**Point defects in crystals that contain antimony: change in volume per atom and distance to the site's neighbours**

All values in the table are calculated. They cover the change in volume per atom and distance to the site's neighbours of 9 point defects in crystals that contain antimony and come from PBEsol runs in VASP.

| crystal | crystal structure | defect | change in volume (%) | mean distance to neighbours (Å) |
|---|---|---|---|---|
| In2SbAs | P3m1 | 25% Zn | -7.0 | 2.56 |
| Al2In4Sb3As3 | P3m1 | Ge-doped, cell of 36 atoms | -1.5 | 2.51 |
| Ga4InSb5 | R3m | Zn-doped, cell of 30 atoms | -0.9 | 2.62 |
| In5BiSb4 | R3m | Cd-doped, cell of 30 atoms | -0.6 | 2.79 |
| Al3Sb2As | P3m1 | Ge-doped, cell of 24 atoms | 0.3 | 2.64 |
| AlGa2Sb2As | P2_1 | Ge-doped, cell of 24 atoms | 0.6 | 2.67 |
| Ga2InSb3 | P3m1 | Sn-doped, cell of 24 atoms | 1.1 | 2.83 |
| In3Sb2As | P3m1 | 8.33% Pb | 1.5 | 2.87 |
| AlB2Sb3 | Imm2 | Ge-doped, cell of 30 atoms | 3.2 | 2.64 |

Crystals with a larger distance to the site's neighbours tend to have a larger change in volume per atom as well. One exception is Cd-doped In5BiSb4, whose distance to the site's neighbours of 2.79 Å is larger than the 2.64 Å of Ge-doped AlB2Sb3, whilst its change in volume per atom, -0.6 %, is smaller than 3.2 %. Averaged over the 4 crystals that contain aluminium, the distance to the site's neighbours is 2.62 Å. For the others it is 2.73 Å. The largest distance to the site's neighbours belongs to In3Sb2As with 8.33% Pb (2.87 Å), the smallest distance to the site's neighbours to Ge-doped Al2In4Sb3As3 (2.51 Å).